**Density, volume per atom and band gap across a set of crystals that contain germanium**

Using Quantum ESPRESSO 7.5 at the PBE level, we computed the density, volume per atom and band gap of 8 crystals that contain germanium. The table collects these results.

| crystal | density (g/cm³) | volume per atom (Å³) | band gap (eV) |
|---|---|---|---|
| Si7GeC8 (P3m1) | 3.55 | 10.69 | 2.0 |
| SiGeC14 (Imm2) | 3.92 | 7.11 | 1.6 |
| TiGeO4 (I4_1md) | 4.99 | 10.24 | 1.4 |
| Ge3SnO8 (C2/m) | 6.23 | 10.32 | 0.8 |
| Si3Ge (R3) | 3.08 | 21.15 | 0.4 |
| NiPd2MoGe2 (P-4m2) | 9.37 | 15.15 | 0.0 |
| TiGe2 (I4/mmm) | 6.51 | 16.43 | 0.0 |
| Zr2Hf2Ni7Ge6 (Fmmm) | 9.21 | 14.70 | 0.0 |

Crystals with a larger band gap mostly have a lower density, although this is a tendency rather than a strict rule. The tendency does not hold for SiGeC14 and Si3Ge. The band gap of SiGeC14 is larger, 1.6 eV against 0.4 eV, but its density, 3.92 g/cm³, is higher than that of Si3Ge, 3.08 g/cm³.